**Calculated ionisation energy and band gap of films that contain hafnium**

Calculations with LDA in VASP 6.6.1 give the ionisation energy and band gap of 10 films that contain hafnium, collected in the table. Before the calculations, each crystal structure was relaxed with PBEsol.

| crystal | crystal structure | film | ionisation energy (eV) | band gap (eV) |
|---|---|---|---|---|
| ThHfAg2P2O2(100) | – | 8 Å, Hf at the surface | 4.251 | 0.20 |
| HfSiC2(11-20) | R3m | 9.8 Å | 4.037 | 0.76 |
| HfSe2(001) | P2_1/c | 16.2 Å | 5.558 | 0.78 |
| HfGeTe4(110) | Cmc2_1 | 3.8 Å | 5.226 | 1.15 |
| HfSnO4(010) | Cmmm | 13.6 Å | 7.648 | 1.69 |
| HfSiO4(010) | Cmmm | 6.5 Å | 7.649 | 1.94 |
| HfO2(001) | rutile | 11.2 Å | 5.801 | 3.40 |
| ZrHfO4(010) | Pc | 15.7 Å | 7.613 | 3.62 |
| HfTiO4(110) | Pmc2_1 | 3.6 Å | 7.760 | 3.72 |
| Cs2HfCl6(111) | Fm-3m | 17.9 Å | 6.987 | 4.05 |

- Among these crystals, the band gap of Cs2HfCl6(111) is largest, at 4.05 eV. That of ThHfAg2P2O2(100) is smallest, at 0.20 eV.
- A higher ionisation energy mostly goes with a larger band gap.
- Compared with Cs2HfCl6(111), HfSiO4(010) has a higher ionisation energy, 7.649 eV against 6.987 eV, and nevertheless a smaller band gap, 1.94 eV against 4.05 eV.
- A further exception is HfSnO4(010): its ionisation energy is higher than that of HfO2(001) (7.648 eV against 5.801 eV), yet its band gap is smaller (1.69 eV against 3.40 eV).
- HfSnO4(010) (ionisation energy 7.648 eV, band gap 1.69 eV) and HfTiO4(110) (ionisation energy 7.760 eV, band gap 3.72 eV) match in ionisation energy but not in band gap.